Minimum direct gaps for a set of crystals that contain sulfur

The table below gives minimum direct gaps for 7 crystals that contain sulfur, calculated with r2SCAN+SOC using VASP 6.6.1. The structures used here are not relaxed with the same method. They were relaxed earlier with r2SCAN. The mean atomic mass in the table is not a result of the calculations. It follows directly from the formula.

| crystal | minimum direct gap (eV) | mean atomic mass (u) |
|---|---|---|
| AlCdSbS (R3m) | 0.5 | 73.3 |
| TiPt2SnS8 (C2/m) | 1.0 | 67.8 |
| AgGaS2 (P-4m2) | 1.1 | 60.4 |
| Be3HgSe2S2 (Pmm2) | 1.9 | 56.2 |
| CsLi3S2 (P-3m1) | 3.3 | 36.3 |
| MgS (P4_2/mnm) | 4.1 | 28.2 |
| MgS (NiAs type) | 4.4 | 28.2 |

MgS (NiAs type) has the largest minimum direct gap in the table, at 4.4 eV. The smallest minimum direct gap belongs to AlCdSbS, at 0.5 eV. As a rule, the mean atomic mass is lower where the minimum direct gap is larger. This is a tendency, not a strict law.